Here we look at 13 crystals of space group C222_1. For each one, the minimum direct gap and transverse speed of sound were computed with PBEsol, using the unnamed plane-wave code, and the results are collected in the table.

```json
[
  {"crystal": "AlGa2AsP2", "minimum direct gap (eV)": 1.36, "transverse speed of sound (km/s)": 3.4},
  {"crystal": "AlGa2AsN2", "minimum direct gap (eV)": 0.90, "transverse speed of sound (km/s)": 3.6},
  {"crystal": "NaLiAl2S4", "minimum direct gap (eV)": 3.42, "transverse speed of sound (km/s)": 2.5},
  {"crystal": "AlGa2Sb3", "minimum direct gap (eV)": 0.45, "transverse speed of sound (km/s)": 2.4},
  {"crystal": "SnSiO4", "minimum direct gap (eV)": 3.02, "transverse speed of sound (km/s)": 2.1},
  {"crystal": "AlGa2Sb2As", "minimum direct gap (eV)": 0.36, "transverse speed of sound (km/s)": 2.6},
  {"crystal": "GaPO4", "minimum direct gap (eV)": 4.56, "transverse speed of sound (km/s)": 2.7},
  {"crystal": "NaLiGa2Se4", "minimum direct gap (eV)": 1.89, "transverse speed of sound (km/s)": 1.5},
  {"crystal": "AlB2Sb3", "minimum direct gap (eV)": 0.31, "transverse speed of sound (km/s)": 3.2},
  {"crystal": "NaLiAl2Se4", "minimum direct gap (eV)": 2.52, "transverse speed of sound (km/s)": 1.6},
  {"crystal": "AlGaInSb2P", "minimum direct gap (eV)": 0.17, "transverse speed of sound (km/s)": 2.5},
  {"crystal": "AlIn2Sb3", "minimum direct gap (eV)": 0.24, "transverse speed of sound (km/s)": 2.1},
  {"crystal": "NaLiAl2O4", "minimum direct gap (eV)": 4.06, "transverse speed of sound (km/s)": 4.0}
]
```

The largest minimum direct gap belongs to GaPO4 (4.56 eV), the smallest to AlGaInSb2P (0.17 eV). Plotting transverse speed of sound against minimum direct gap for these crystals would give no clear trend.